In this section we compare 11 crystals that contain tungsten. With PET-OMat-S in UPET, we calculate their formation energy, mean nearest-neighbour distance and density, which the table lists. The column for mean atomic mass needs no calculation, since the formula alone determines it.

| crystal | structure | mean atomic mass (u) | formation energy (eV/atom) | mean nearest-neighbour distance (Å) | density (g/cm³) |
|---|---|---|---|---|---|
| RuW | R-3m | 142.45 | 0.1594 | 2.77 | 15.688 |
| TaWN2 | P-3m1 | 98.20 | −0.6466 | 2.22 | 15.451 |
| HfW2N3 | P2/m | 98.03 | −0.4776 | 2.17 | 15.161 |
| WMo2 | I4/mmm | 125.25 | −0.0086 | 2.74 | 13.069 |
| ZrTa2W2C5 | Imm2 | 88.09 | −0.3553 | 2.21 | 13.044 |
| HfWSiC | R3m | 100.61 | −0.3034 | 2.30 | 11.651 |
| Nb2WMo2 | R-3m | 112.31 | −0.0661 | 2.76 | 11.115 |
| VWGe4 | Pmc2_1 | 87.55 | −0.0317 | 2.59 | 9.185 |
| V4W4Si3Sn | P-43m | 95.17 | 0.6581 | 2.56 | 8.744 |
| TiTa4Al18W | Cmmm | 60.05 | −0.3044 | 2.71 | 6.302 |
| ZrWSn2Se4S4 | P2 | 79.72 | −0.6020 | 2.54 | 5.094 |

Most crystals follow one pattern here: the larger the mean nearest-neighbour distance, the higher the formation energy. The trend breaks for Nb2WMo2 and V4W4Si3Sn. Although the mean nearest-neighbour distance of Nb2WMo2 is larger (2.76 Å, compared with 2.56 Å for V4W4Si3Sn), the formation energy of Nb2WMo2 is lower (−0.0661 eV/atom, compared with 0.6581 eV/atom). We find a further exception in TaWN2 and HfW2N3. Although TaWN2 has the larger mean nearest-neighbour distance (2.22 Å for TaWN2, 2.17 Å for HfW2N3), its formation energy of −0.6466 eV/atom is lower than the −0.4776 eV/atom of HfW2N3. V4W4Si3Sn and ZrWSn2Se4S4 have nearly the same mean nearest-neighbour distance (2.56 Å and 2.54 Å), but their formation energies differ clearly (0.6581 eV/atom and −0.6020 eV/atom). Of all the crystals here, RuW shows the largest mean nearest-neighbour distance, at 2.77 Å, while HfW2N3 shows the smallest mean nearest-neighbour distance, at 2.17 Å.